### Summary of net spin moments per atom across crystals of four elements

Calculated net spin moments per atom for 8 crystals of four elements are tabulated here. Method: SCAN, program: VASP. The crystal structures had been relaxed with r2SCAN before these calculations. Only the mean atomic mass is not computed here. It is derived from the formula.

| crystal | structure | net moment per atom (μB) | mean atomic mass (u) |
|---|---|---|---|
| Zr4CrC2N3 | I4/mmm | 0.27 | 48.29 |
| HfTiV2O8 | P1 | 0.17 | 38.02 |
| HfTi2VO8 | C2/m | 0.08 | 37.76 |
| TaIr2MoSi2 | Pmn2_1 | 0.15 | 119.58 |
| Co3NiSiGe | Pm | 0.39 | 56.03 |
| HfTi2MoO8 | C2/m | 0.17 | 41.51 |
| Ba2LaRuO6 | R-3 | 0.00 | 61.06 |
| Hf2NbVO8 | Cmm2 | 0.17 | 52.40 |

In this set, the mean atomic mass does not follow the net spin moment per atom in any clear way. The net spin moment per atom is largest for Co3NiSiGe and smallest for Ba2LaRuO6, at 0.39 μB and 0.00 μB. Crystals that contain oxygen, 5 in all, show a mean net spin moment per atom of 0.12 μB. For the others the mean is 0.27 μB.